## Results for films with (110) faces: work function and density of states near the Fermi level

We calculate the work function and density of states near the Fermi level of 8 films with (110) faces with PBE+D3(BJ), using VASP, and collect the values in the table below. All calculations use structures relaxed beforehand with PBEsol.

```
crystal,crystal structure,film,work function (eV),DOS within 0.2 eV of the Fermi level (states/eV per atom)
BaCaSi4(110),C222_1,19.5 Å,2.679,0.264
LiZn(110),CsCl type,4.3 Å,2.962,0.565
Li2ZnGe(110),F-43m,6.5 Å,3.902,0.347
Cu7Ag2(110),–,"11 Å, Ag at the surface",4.145,0.291
Si2GeC(110),Pmn2_1,9.2 Å,4.293,0.234
Cu(110),–,"11 Å, Cu at the surface",4.368,0.284
ZnCu(110),CsCl type,8.2 Å,4.608,0.340
Au(110),bcc,4.6 Å,5.327,0.312
```

BaCaSi4(110) marks the lower end of the work function values with 2.679 eV, and Au(110) the upper end with 5.327 eV. Sorting by work function leaves the density of states near the Fermi level without a recognizable pattern.